## Table of transverse speed of sound and lattice parameter a: crystals of the Cu3Au type

For 9 crystals of the Cu3Au type, transverse speed of sound and lattice parameter a were calculated with PET-OMat-S, using UPET 0.3.1. The table gives the results.

```
crystal	transverse speed of sound (km/s)	a (Å)
Cu3Ir	2.0	3.69
RhRu3	3.9	3.81
CoCu3	2.4	3.60
VAu3	0.9	4.12
CoAu3	1.1	4.04
YAu3	0.9	4.36
AgRu3	2.9	3.88
Co3Rh	3.0	3.62
NiAu3	1.2	4.01
```

Crystals with a larger lattice parameter a mostly have a lower transverse speed of sound. The tendency does not always hold. For RhRu3, the lattice parameter a is larger than for CoCu3 (3.81 Å against 3.60 Å), and still its transverse speed of sound is higher (3.9 km/s against 2.4 km/s). Split the table into the 4 crystals that contain gold and the rest. The mean transverse speed of sound is 1.0 km/s in the first group and 2.8 km/s in the second.